The in-plane Young's modulus and band gap of 8 sheets that contain gallium were obtained from PBEsol calculations performed with GPAW and are collected in the table.

```json
[
  {"crystal": "GaAgSeS", "in-plane Young's modulus (N/m)": 23, "band gap (eV)": 0.00},
  {"crystal": "CrGaS2Cl2", "in-plane Young's modulus (N/m)": 80, "band gap (eV)": 0.22},
  {"crystal": "ZnGa2Se4", "in-plane Young's modulus (N/m)": 99, "band gap (eV)": 0.44},
  {"crystal": "GaTlSe2", "in-plane Young's modulus (N/m)": 53, "band gap (eV)": 0.82},
  {"crystal": "Ga6Te3SeS2", "in-plane Young's modulus (N/m)": 65, "band gap (eV)": 1.03},
  {"crystal": "Ga6Te3Se2S", "in-plane Young's modulus (N/m)": 65, "band gap (eV)": 1.15},
  {"crystal": "Ga6TeSe5", "in-plane Young's modulus (N/m)": 68, "band gap (eV)": 2.00},
  {"crystal": "GaInCl6", "in-plane Young's modulus (N/m)": 23, "band gap (eV)": 3.98}
]
```

The extremes of the band gap are given by GaInCl6 with 3.98 eV at the upper end and by GaAgSeS with 0.00 eV at the lower end. For the crystals listed, the in-plane Young's modulus does not follow the band gap in any evident way. The 4 crystals that contain sulfur have a mean band gap of 0.60 eV, while the mean for the others is 1.81 eV.